The formation energy and longitudinal speed of sound of crystals of space group Pmmm from calculation

For each of 12 crystals of space group Pmmm, the table gives the formation energy and longitudinal speed of sound as calculated with PET-MAD-S 1.6 in UPET.

\begin{tabular}{lrr}
\hline
crystal & formation energy (eV/atom) & longitudinal speed of sound (km/s) \\
\hline
Sc3AlN4 & -1.96 & 10.1 \\
CsSnI2Cl & -1.32 & 2.6 \\
NaSc2AgTeSe3 & -1.29 & 5.0 \\
CsSnI2Br & -1.26 & 2.3 \\
CaZn2SbP & -0.49 & 4.4 \\
CdHg2SnS4 & -0.35 & 3.7 \\
LiY2Zn8In & -0.35 & 4.3 \\
CdHg2SnSe4 & -0.33 & 3.3 \\
ScVH2 & -0.22 & 6.5 \\
CdHg2SnTe4 & -0.21 & 3.0 \\
ZnCu2Hg & 0.04 & 3.6 \\
Nb3AgPtW3 & 0.08 & 4.6 \\
\hline
\end{tabular}

Knowing the formation energy of a crystal in this set says little about its longitudinal speed of sound. Along CdHg2SnS4 3.7 km/s, CdHg2SnSe4 3.3 km/s, CdHg2SnTe4 3.0 km/s, where one element moves down its group, the longitudinal speed of sound falls step by step. Whether each of these crystals can actually be made is not something these calculations show, and some exist only on paper.